For 10 crystals of space group P3m1, the table gives the density, effective hole mass and effective electron mass as calculated with PBEsol in VASP.

| crystal | density (g/cm³) | hole mass (mₑ) | electron mass (mₑ) |
|---|---|---|---|
| Zn4TeSe3 | 5.466 | 0.2 | 0.1 |
| Zn2Cd4Se5S | 5.431 | 0.2 | 0.1 |
| Cd8TeSe4S3 | 5.417 | 0.2 | 0.1 |
| Cd4HgS5 | 5.393 | 0.3 | 0.1 |
| Mg3HgTe2S2 | 4.399 | 0.2 | 0.1 |
| MgZn3S4 | 3.612 | 0.5 | 0.2 |
| Si7GeC8 | 3.598 | 0.6 | 0.4 |
| Al4Ga4AsP7 | 3.421 | 0.3 | 0.3 |
| Hf2TiSnO8 | 3.212 | 1.6 | 1.2 |
| Al5BP6 | 2.413 | 0.4 | 0.2 |

On the whole, a higher density goes with a smaller effective electron mass. The tendency does not hold for Si7GeC8 and Al5BP6. Although Si7GeC8 has a higher density (3.598 g/cm³, compared with 2.413 g/cm³), its effective electron mass is larger: 0.4 mₑ against 0.2 mₑ. Among the crystals, 3 contain selenium. Their densities average 5.438 g/cm³, those of the others 3.721 g/cm³. No crystal here exceeds Zn4TeSe3 in density, and none falls below Al5BP6.